The table below lists the band gap and formation energy of 9 crystals of space group R3, as calculated with PBE in VASP.

```
crystal         band gap (eV)  formation energy (eV/atom)
Sc2CrFeO6               0.497                       -2.56
Co8Si3Ge5               0.000                       -0.34
LuScAlBiO6              2.675                       -2.76
NaLiNbVS6               0.710                       -0.91
Fe4Co3                  0.000                        0.07
NaLi3Nb2Sb2O12          2.549                       -2.10
ScRuBi2O6               0.000                       -1.62
Cr2BiAsO6               0.373                       -1.40
La2ScAlO6               3.976                       -3.19
```

On the whole, the crystals with the larger band gap are those with the lower formation energy. Not every pair follows this pattern. For NaLiNbVS6 the band gap is 0.710 eV and for ScRuBi2O6 it is 0.000 eV, so NaLiNbVS6 has the larger band gap, yet the formation energy of NaLiNbVS6, -0.91 eV/atom, is higher than the -1.62 eV/atom of ScRuBi2O6. Of the crystals in the table, 6 contain oxygen. Their mean band gap is 1.678 eV, and that of the others 0.237 eV.